# The substitution energy, change in volume per atom and distance to the site's neighbours of point defects in crystals that contain niobium compared

Consider the 9 point defects in crystals that contain niobium in the table below, whose substitution energy, change in volume per atom and distance to the site's neighbours have been obtained from PBE calculations run in the unnamed code.

| crystal | crystal structure | defect | substitution energy (eV) | change in volume (%) | mean distance to neighbours (Å) |
|---|---|---|---|---|---|
| Hf2Nb3WN6 | P3m1 | V-doped, cell of 48 atoms | −2.19 | −0.6 | 2.18 |
| Ta2Nb3C5 | R-3m | W-doped, cell of 40 atoms | 1.66 | −0.3 | 2.22 |
| TaNb2N3 | Cm | Mo-doped, cell of 36 atoms | 1.72 | −0.4 | 2.23 |
| Hf2TiNb3N6 | P3m1 | Se-doped, cell of 48 atoms | 5.35 | 3.0 | 2.44 |
| NbCr2 | cubic Laves | Mo-doped, cell of 24 atoms | 0.33 | 1.5 | 2.52 |
| Nb2W | P-3m1 | Mn-doped, +1% biaxial strain in the (0001) plane, cell of 27 atoms | 0.32 | −0.6 | 2.78 |
| TaNb3Sb4 | Cm | Mo-doped, cell of 32 atoms | 0.92 | −0.5 | 2.78 |
| TiNbGe4 | Amm2 | Mg-doped, cell of 30 atoms | 1.64 | 1.4 | 2.85 |
| Nb3Ge | Pm-3n | Mo-doped, cell of 32 atoms | −0.01 | −0.6 | 2.98 |

Of all the crystals in the table, Se-doped Hf2TiNb3N6 has the highest substitution energy, 5.35 eV, and V-doped Hf2Nb3WN6 the lowest, −2.19 eV. As a rule, though not without exceptions, a larger change in volume per atom goes together with a higher substitution energy in this table. Mo-doped NbCr2 and Mo-doped TaNb2N3 go against this tendency. Mo-doped NbCr2 has the larger change in volume per atom (1.5 % against −0.4 %), yet its substitution energy is lower: 0.33 eV against 1.72 eV. The defects are neutral, and their energies refer to atoms exchanged with the pure elements.